### Change in volume per atom and distance to the site's neighbours for a set of point defects in crystals that contain gallium

This entry records calculated change in volume per atom and distance to the site's neighbours for 11 point defects in crystals that contain gallium. All values were obtained with r2SCAN+rVV10 as implemented in the unnamed plane-wave code.

| crystal | crystal structure | defect | change in volume (%) | mean distance to neighbours (Å) |
|---|---|---|---|---|
| AlGa7N8 | P3m1 | 4.17% C | 0.469 | 1.9521 |
| Ga2O3 | Ia-3 | H-doped, cell of 40 atoms | 1.533 | 2.1087 |
| Ta2GaC | P6_3/mmc | Zr-doped, cell of 32 atoms | 0.967 | 2.2601 |
| GaIn5N6 | P31m | Hg-doped, cell of 36 atoms | 0.558 | 2.3014 |
| Al4Ga2P3N3 | P3m1 | Sn-doped, cell of 48 atoms | 1.298 | 2.4890 |
| Ga2Se3 | I4_1md | Cl-doped, cell of 40 atoms | -0.213 | 2.5386 |
| Ga7Sb3As4 | R3 | Se-doped, cell of 28 atoms | 1.968 | 2.5746 |
| Ga3InAs4 | Amm2 | Sn-doped, cell of 32 atoms | 1.061 | 2.6030 |
| AgGaS2 | I-42d | Pb-doped, cell of 64 atoms | 1.594 | 2.6484 |
| GaHgSbTe | R3m | 25% Se | -2.130 | 2.6735 |
| Ga2SnI6 | R3 | Pb-doped, cell of 36 atoms | 0.375 | 3.2606 |

No clear relation between the change in volume per atom and the distance to the site's neighbours is apparent in this table.